The table lists the density of states near the Fermi level and Fermi velocity of 6 crystals of space group I4/mmm, calculated with PW91 in FLEUR. Before these calculations, all structures had been relaxed with r2SCAN. The column for mean atomic mass is derived from the formula alone.

| crystal | DOS within 0.2 eV of the Fermi level (states/eV per atom) | mean Fermi velocity (×10⁵ m/s) | mean atomic mass (u) |
|---|---|---|---|
| ZrH2 | 0.22 | 4.12 | 31.08 |
| Al2Cu | 0.35 | 11.47 | 39.17 |
| NbRu2 | 0.83 | 4.30 | 98.35 |
| TiGe2 | 0.91 | 4.22 | 64.38 |
| Ru2W | 1.24 | 4.24 | 128.66 |
| Ru2Mo | 1.29 | 4.30 | 99.36 |

The highest Fermi velocity in the table belongs to Al2Cu (11.47 ×10⁵ m/s), the lowest to ZrH2 (4.12 ×10⁵ m/s). No clear tendency links the Fermi velocity of these crystals to their mean atomic mass. In Fermi velocity, TiGe2 and Ru2W are close, at 4.22 ×10⁵ m/s and 4.24 ×10⁵ m/s, yet in mean atomic mass they are well apart, at 64.38 u and 128.66 u.